## Elastic constant C12, volume per atom and density in crystals that contain bismuth

I ran PET-OMat-S calculations in UPET on 7 crystals that contain bismuth to get their elastic constant C12, volume per atom and density. The table gives the results.

| crystal | C12 (GPa) | volume per atom (Å³) | density (g/cm³) |
|---|---|---|---|
| GaIn3Bi4 (P-43m) | 25.8 | 38.8 | 6.688 |
| FeNi2Bi3S8 (R-3m) | 37.9 | 21.3 | 5.895 |
| YCd4BiO4 (P4/mmm) | 77.7 | 19.1 | 7.039 |
| NiCuAgBi (F-43m) | 99.9 | 17.2 | 10.582 |
| TiFeBi2O6 (R-3) | 100.7 | 13.0 | 7.869 |
| ScAl2BiO6 (P-3m1) | 122.7 | 11.8 | 5.676 |
| Mg2BiSbN4 (I-4m2) | 127.1 | 12.7 | 7.096 |

The elastic constant C12 ranges from 25.8 GPa for GaIn3Bi4 to 127.1 GPa for Mg2BiSbN4. There is a tendency for the volume per atom to be smaller in crystals whose elastic constant C12 is higher, but it does not hold for every pair. Compare Mg2BiSbN4 with ScAl2BiO6: the first has the higher elastic constant C12 (127.1 GPa against 122.7 GPa) and still the larger volume per atom (12.7 Å³ against 11.8 Å³).

Keep in mind that calculations of this kind do not establish that the crystals can be made. Some exist only on paper.